This entry records formation energy and maximum atomic spin moment for 11 crystals of space group P4/mmm. None of the values are measured: each comes from an LDA calculation in Quantum ESPRESSO 7.5.

| crystal | formation energy (eV/atom) | max. spin moment of an atom (μB) |
|---|---|---|
| La2ScFeO6 | -3.235 | 1.8 |
| Ba2TaFeO6 | -2.928 | 2.9 |
| SrZrFe2O6 | -2.404 | 1.3 |
| CdNiF4 | -1.843 | 1.6 |
| Mn2CrGaN | -0.471 | 1.0 |
| Mn3FePt12 | -0.226 | 3.6 |
| Fe2Ni9Pt | -0.062 | 2.7 |
| Fe2Co9Pt | 0.024 | 2.4 |
| NiPd | 0.047 | 0.8 |
| Mn2Fe5Co3 | 0.074 | 2.6 |
| CoAu6Si | 0.201 | 1.6 |

Maximum atomic spin moment runs from 0.8 μB for NiPd up to 3.6 μB for Mn3FePt12. Sorting by maximum atomic spin moment does not bring the formation energy into any recognisable order here. Splitting the table, the 7 crystals that contain iron average 2.5 μB in maximum atomic spin moment, and the rest average 1.2 μB.